## The Debye temperature, formation energy and bulk modulus of crystals that contain gold

The following table gathers 12 crystals that contain gold. For each of them, the Debye temperature, formation energy and bulk modulus were obtained by calculation with PET-OMAD-S in UPET 0.3.1.

```
crystal         structure  elastic Debye temperature (K)  formation energy (eV/atom)  bulk modulus (GPa)
Nb3Au               Pm-3n                            285                     -0.1429                 178
Cu6AuPd             Fm-3m                            319                     -0.0774                 164
Zn3Au          Cu3Au type                            199                     -0.1589                 121
AuPdSn             I4/mmm                            196                     -0.3203                 119
Lu3ScAu4Sn4         P-43m                            224                     -0.8134                  90
YAu             CsCl type                            213                     -0.8641                  89
InAu2Sn             P-6m2                            164                     -0.2192                  86
Ga2Au        antifluorite                            138                     -0.2407                  84
AuSbTeSe              R3m                            183                     -0.0764                  77
AuPdPb4              I422                            126                     -0.1366                  64
AgAuHgSiTe4           I-4                            152                     -0.0210                  49
CsAu3Se2            P-3m1                             87                     -0.3868                  10
```

If one sorts the table by bulk modulus, the formation energy shows no clear pattern along the list. Of all the crystals in the table, AgAuHgSiTe4 has the highest formation energy, -0.0210 eV/atom, and YAu the lowest, -0.8641 eV/atom.